**Computed mean nearest-neighbour distance, elastic constant C12, elastic constant C44 and elastic constant C11 of crystals that contain tin**

The following table collects the calculated mean nearest-neighbour distance, elastic constant C12, elastic constant C44 and elastic constant C11 of 11 crystals that contain tin. The calculations were carried out in UPET at the PET-OMat-S level.

| crystal | structure | mean nearest-neighbour distance (Å) | C12 (GPa) | C44 (GPa) | C11 (GPa) |
|---|---|---|---|---|---|
| In7Pd2Sn3 | P3m1 | 2.89 | 44.10 | 13.7 | 58.84 |
| SnPb3 | Fm-3m | 3.43 | 48.25 | 19.5 | 41.37 |
| SiGeSn3 | R3m | 2.63 | 26.84 | 24.3 | 84.21 |
| Au5Pd3Sn8 | P-3m1 | 2.80 | 73.83 | 28.1 | 88.15 |
| Hf3Sn3N8 | R3 | 2.06 | 97.82 | 33.1 | 189.74 |
| LiAgAuSn | F-43m | 2.89 | 74.72 | 40.1 | 68.29 |
| SiSn | zinc blende | 2.63 | 34.76 | 45.4 | 87.60 |
| InCu6Sn | Fm-3m | 2.73 | 94.71 | 50.3 | 125.74 |
| ZnSnN2 | P3m1 | 2.07 | 92.99 | 50.7 | 228.23 |
| MoSnO4 | I4_1md | 2.05 | 15.92 | 54.9 | 386.66 |
| CdCo2SnO6 | R3 | 1.97 | 109.38 | 76.1 | 260.77 |

A higher elastic constant C11 goes, as a rule, with a smaller mean nearest-neighbour distance. A counterexample is provided by Au5Pd3Sn8 and SiGeSn3. The elastic constant C11 is 88.15 GPa for Au5Pd3Sn8 and 84.21 GPa for SiGeSn3, so that of Au5Pd3Sn8 is higher. The mean nearest-neighbour distance is 2.80 Å for Au5Pd3Sn8 and 2.63 Å for SiGeSn3, so that of Au5Pd3Sn8 is larger. The largest mean nearest-neighbour distance in the table belongs to SnPb3, with 3.43 Å, and the smallest to CdCo2SnO6, with 1.97 Å.